What follows is a set of 14 crystals of space group I-42m that contain antimony, with the lattice parameter a, elastic constant C13, estimated Vickers hardness and bulk modulus of each worked out by calculation with PET-OMAD-S in UPET.

| crystal | a (Å) | C13 (GPa) | estimated Vickers hardness (GPa) | bulk modulus (GPa) |
|---|---|---|---|---|
| In4SbAs2P | 6.15 | 43 | 4 | 53.56 |
| In4SbP3 | 6.04 | 45 | 4 | 57.12 |
| Al4SbAs3 | 5.80 | 47 | 5 | 62.13 |
| Ga4SbAsP2 | 5.65 | 48 | 6 | 66.12 |
| Al4SbAs2P | 5.74 | 50 | 5 | 65.75 |
| Al4Sb3As | 6.04 | 41 | 5 | 54.50 |
| Ga4SbAs2P | 5.72 | 46 | 6 | 63.04 |
| In4SbAsP2 | 6.08 | 42 | 4 | 53.63 |
| Al4SbAsP2 | 5.69 | 52 | 5 | 69.42 |
| In4SbAs3 | 6.20 | 40 | 4 | 50.85 |
| AlIn3Sb4 | 6.42 | 33 | 3 | 42.97 |
| Al3GaSb4 | 6.14 | 34 | 4 | 47.42 |
| Ga4SbAs3 | 5.78 | 43 | 6 | 59.59 |
| Ga4SbPN2 | 5.11 | 66 | 8 | 98.26 |

The bulk modulus and the lattice parameter a pull in opposite directions for most of these crystals, a higher bulk modulus generally coming with a smaller lattice parameter a. One pair that breaks the pattern is In4SbAs2P and Al3GaSb4. Although In4SbAs2P has a higher bulk modulus (53.56 GPa, compared with 47.42 GPa for Al3GaSb4), its lattice parameter a is larger (6.15 Å, compared with 6.14 Å).